Effective electron mass and band gap of crystals that contain lanthanum

We begin with a table of 6 crystals that contain lanthanum and their effective electron mass and band gap. The values come from calculations with vdW-DF2, carried out in SIESTA. The crystal structures were relaxed beforehand with PBEsol, a different method from the one used for these values. The mean atomic mass follows from the formula alone, so it is not among the calculated results.

| crystal | structure | mean atomic mass (u) | electron mass (mₑ) | band gap (eV) |
|---|---|---|---|---|
| La4Se3SO4 | Cm | 74.05 | 0.5 | 0.9 |
| CaLa2S4 | I-42d | 63.73 | 0.6 | 2.1 |
| LaLuO3 | R-3c | 72.38 | 4.2 | 3.9 |
| LaSO | Cmce | 62.32 | 0.7 | 1.6 |
| La4SeS3O4 | Cm | 66.23 | 0.5 | 1.3 |
| LaSeO | Cmce | 77.96 | 0.5 | 0.7 |

Of all the crystals listed, LaLuO3 has the largest band gap, at 3.9 eV. The smallest band gap belongs to LaSeO, at 0.7 eV. Crystals with a larger band gap tend to have a larger effective electron mass as well. We should not read too much into this tendency. For CaLa2S4 the band gap is 2.1 eV and for LaSO it is 1.6 eV, so CaLa2S4 has the larger band gap. Its effective electron mass, however, is smaller, at 0.6 mₑ against 0.7 mₑ.